Crystals with the rock-salt structure and their static permittivity, electronic permittivity and lattice parameter a

The table lists 20 crystals with the rock-salt structure. For each, it gives the static permittivity, electronic permittivity and lattice parameter a. All values were calculated with r2SCAN in the unnamed plane-wave code.

```
crystal  static relative permittivity  electronic relative permittivity  a (Å)
RbF                                 6                              2.04   5.64
RbCl                                5                              2.24   6.61
KCl                                 5                              2.25   6.29
CsF                                 8                              2.27   6.01
RbBr                                5                              2.41   6.93
RbH                                 8                              2.64   6.00
RbI                                 5                              2.64   7.40
LiBr                               15                              3.22   5.48
SrO                                17                              3.52   5.16
CaO                                14                              3.52   4.79
LiH                                14                              3.89   4.01
TlCl                               19                              4.05   6.44
SrS                                10                              4.27   6.04
AgCl                               11                              4.52   5.55
CaS                                11                              4.59   5.70
SrSe                               10                              4.69   6.27
AlN                                18                              4.75   4.04
BaSe                               12                              4.75   6.65
CaSe                               11                              5.08   5.93
MgTe                               23                              7.50   5.95
```

The electronic permittivity tends to follow the static permittivity. Crystals whose static permittivity is higher mostly have an electronic permittivity that is higher. An exception is LiBr compared with SrSe. Its static permittivity is higher: 15 versus 10. Its electronic permittivity is lower: 3.22 versus 4.69.

Consider SrO 3.52, SrS 4.27, SrSe 4.69. One element is replaced by the next in its group. The electronic permittivity goes up each time. 5 of the crystals contain rubidium. Their mean electronic permittivity is 2.39. For the others it is 4.19.